Change in volume per atom, distance to the site's neighbours and substitution energy across titanium-doped crystals that contain oxygen

Calculations with PBEsol, run in the unnamed plane-wave code, supply the change in volume per atom, distance to the site's neighbours and substitution energy of the 13 titanium-doped crystals that contain oxygen in the table.

```
crystal     crystal structure                                                               defect  change in volume (%)  mean distance to neighbours (Å)  substitution energy (eV)
TaAgO3                   R-3c                                           Ti-doped, cell of 40 atoms                  -1.0                             1.98                     1.434
AlGaO3                     Cm                                           Ti-doped, cell of 30 atoms                   0.6                             1.89                    -1.176
In2Ag3BiO6               C2/m                                           Ti-doped, cell of 36 atoms                  -1.4                             2.00                    -3.105
Ta2O5                    Cmmm  Ti-doped, +0.8% biaxial strain in the (001) plane, cell of 42 atoms                  -0.2                             2.00                     1.843
Nb2Cu3O8                  P-1                                           Ti-doped, cell of 26 atoms                  -1.7                             2.00                     0.125
TaNbO5                     P1                                           Ti-doped, cell of 42 atoms                  -0.5                             1.91                     1.686
Sc2O3                    C2/m                                           Ti-doped, cell of 45 atoms                  -0.6                             2.06                     2.107
Ba3V2O8                  R-3m                                           Ti-doped, cell of 26 atoms                   1.3                             1.80                     1.765
BiVO4                I4_1/amd                                           Ti-doped, cell of 36 atoms                  -0.5                             1.81                     0.748
InBiO3                    R3c                                           Ti-doped, cell of 40 atoms                  -2.7                             2.09                    -2.785
Na3VO4                  I-42m                                           Ti-doped, cell of 32 atoms                   1.3                             1.81                     1.639
Y2O3                    P-3m1                                           Ti-doped, cell of 45 atoms                  -0.7                             2.36                     2.779
BiFeO3                    R3c                                           Ti-doped, cell of 30 atoms                   0.8                             1.98                    -4.729
```

At the top of the range in distance to the site's neighbours stands Ti-doped Y2O3 with 2.36 Å. At the bottom stands Ti-doped Ba3V2O8 with 1.80 Å. Crystals with a larger change in volume per atom tend to have a smaller distance to the site's neighbours. One exception involves Ti-doped BiFeO3 and Ti-doped BiVO4. Although Ti-doped BiFeO3 has the larger change in volume per atom, with 0.8 % against -0.5 %, its distance to the site's neighbours of 1.98 Å is larger than that of Ti-doped BiVO4, 1.81 Å. We also find the reverse behaviour for Ti-doped Y2O3 and Ti-doped Nb2Cu3O8: the change in volume per atom of Ti-doped Y2O3 (-0.7 %) is larger than that of Ti-doped Nb2Cu3O8 (-1.7 %), but the distance to the site's neighbours of Ti-doped Y2O3 (2.36 Å) is larger than that of Ti-doped Nb2Cu3O8 (2.00 Å). The 3 crystals that contain vanadium have a mean distance to the site's neighbours of 1.81 Å, the others one of 2.03 Å.

Each defect is neutral, and its energy counts atoms as exchanged with the pure elements.